**Overview of crystals with the Heusler structure with calculated volume per atom, density and formation energy**

We calculate the volume per atom, density and formation energy of 13 crystals with the Heusler structure with SevenNet-l3i5, using SevenNet, and collect the values in the table below. The mean atomic mass column derives from the formula of each crystal, not from the calculations.

| crystal | mean atomic mass (u) | volume per atom (Å³) | density (g/cm³) | formation energy (eV/atom) |
|---|---|---|---|---|
| Ta2RuRe | 162.3 | 16.294 | 16.540 | -0.37 |
| TiTa2W | 148.4 | 17.279 | 14.261 | -0.05 |
| TaRu2Sn | 125.4 | 16.380 | 12.718 | -0.28 |
| LaInAu2 | 161.9 | 23.848 | 11.274 | -0.73 |
| NbAgRu2 | 100.7 | 16.031 | 10.434 | 0.10 |
| ScTaFe2 | 84.4 | 14.565 | 9.622 | -0.25 |
| TiPd2Sn | 94.9 | 16.949 | 9.293 | -0.62 |
| AlNiRu2 | 72.0 | 12.976 | 9.208 | -0.18 |
| CoCu2Sn | 76.2 | 13.915 | 9.091 | 0.19 |
| MnCo2Ge | 61.4 | 11.786 | 8.645 | -0.28 |
| CoNi2Si | 51.1 | 10.465 | 8.108 | -0.29 |
| Al2CoRu | 53.5 | 12.661 | 7.016 | -0.69 |
| TiAlNi2 | 48.1 | 12.748 | 6.260 | -0.65 |

The largest volume per atom belongs to LaInAu2 (23.848 Å³), the smallest to CoNi2Si (10.465 Å³). The table shows a tendency for the volume per atom to increase along with the mean atomic mass. Counter to this tendency, the volume per atom of Ta2RuRe (16.294 Å³) is smaller than that of TiTa2W (17.279 Å³), even though the mean atomic mass of Ta2RuRe is higher (162.3 u vs 148.4 u). Another exception involves MnCo2Ge and TiAlNi2. The mean atomic mass of MnCo2Ge is higher than that of TiAlNi2, at 61.4 u versus 48.1 u, but its volume per atom of 11.786 Å³ is smaller than the 12.748 Å³ of TiAlNi2.